### Density of states near the Fermi level and mean nearest-neighbour distance of crystals of space group C2/m that contain aluminium

Here are 9 crystals of space group C2/m that contain aluminium. The density of states near the Fermi level and mean nearest-neighbour distance in each row come from PBEsol calculations run in VASP.

| crystal | DOS within 0.2 eV of the Fermi level (states/eV per atom) | mean nearest-neighbour distance (Å) |
|---|---|---|
| TaNbAl6 | 0.140 | 2.7040 |
| BaZrAl8 | 0.397 | 2.6993 |
| ZrAl6W | 0.285 | 2.6988 |
| LaZrAl8 | 0.572 | 2.6728 |
| TiAl6Ni | 0.420 | 2.6182 |
| Li3Al2As2 | 0.261 | 2.5200 |
| Al5CoNi2Rh2 | 0.459 | 2.4756 |
| Al2NiB6 | 0.224 | 1.9135 |
| Al2FeB6 | 0.250 | 1.9057 |

The mean nearest-neighbour distance ranges from 1.9057 Å for Al2FeB6 up to 2.7040 Å for TaNbAl6. In this table the density of states near the Fermi level and the mean nearest-neighbour distance show no clear relation.